**Table of minimum direct gap and effective electron mass for crystals that contain sulfur**

I calculated the minimum direct gap and effective electron mass of 12 crystals that contain sulfur with r2SCAN, using VASP, and collected the results in the following table. All crystals had first been relaxed with PBEsol, and these structures were then used for the calculations. No calculation was needed for the mean atomic mass, as it was obtained from the formula of each crystal.

```
crystal,minimum direct gap (eV),electron mass (mₑ),mean atomic mass (u)
SrHf2PbS6 (Amm2),1.3,0.4,84.42
Ti3SnS8 (P-4),1.7,1.5,43.23
Na2Li2SO (R3m),3.0,0.4,17.99
Al3GaS6 (R3),2.6,0.6,34.30
Zn5TeS4 (I-4m2),1.7,0.2,58.27
HfSn3S8 (R-3m),1.1,0.4,65.92
ZnCdSeS (Pmm2),1.5,0.1,72.21
Cd5PbSe3S3 (Cm),1.7,0.2,91.86
Ga2CS (R3m),1.5,0.3,45.88
Pb3Te2S (I4/mmm),0.5,0.2,151.48
Pb2SeS (P3m1),1.4,0.3,131.36
Mg4Ta2S9 (P-3c1),1.4,0.6,49.84
```

Na2Li2SO came out with the largest minimum direct gap, 3.0 eV, and Pb3Te2S with the smallest minimum direct gap, 0.5 eV. Crystals with a larger minimum direct gap tended to have a lower mean atomic mass. This did not hold for Cd5PbSe3S3 and Mg4Ta2S9. The minimum direct gap of Cd5PbSe3S3 was larger, 1.7 eV against 1.4 eV, yet its mean atomic mass was higher, 91.86 u against 49.84 u. For the 4 crystals that contain lead, the mean minimum direct gap came to 1.2 eV, compared with 1.8 eV for all the others.